## Calculated elastic constant C11 and elastic constant C44 for crystals of three elements

This table reports calculated elastic constant C11 and elastic constant C44 for 17 crystals of three elements. The calculations used LDA in Quantum ESPRESSO.

```
crystal                     C11 (GPa)  C44 (GPa)
HfSeS (P3m1)                   137.89         13
NaMoO3 (cubic perovskite)      481.91         71
ScCuSn (half-Heusler)          189.17         65
CaTiO3 (cubic perovskite)      405.23        102
ScAlO3 (R3c)                   402.14        110
Al2PN (R-3m)                   205.38         80
LiBS2 (P3m1)                   124.26         12
SrTiO3 (cubic perovskite)      387.20        120
Ti2CN (P4/mmm)                 588.28        205
LiBiF4 (R-3m)                  122.27         32
GaInO3 (R3c)                   354.12         73
Al2CuRh (Heusler)              209.33        108
CsCaCl3 (cubic perovskite)      74.99         11
CaMgGe (half-Heusler)          105.36         28
AgBiF4 (R-3m)                  148.24         18
HfAlCu2 (Heusler)              210.98         79
CaGeO3 (cubic perovskite)      373.54        142
```

In most cases, the elastic constant C44 is higher where the elastic constant C11 is higher. NaMoO3 and Al2CuRh depart from this tendency. NaMoO3 has the higher elastic constant C11 (481.91 GPa against 209.33 GPa), yet its elastic constant C44 (71 GPa) is lower than that of Al2CuRh (108 GPa). The elastic constant C11 of Ti2CN, 588.28 GPa, is the highest elastic constant C11 in the set. At the other end lies CsCaCl3, with 74.99 GPa.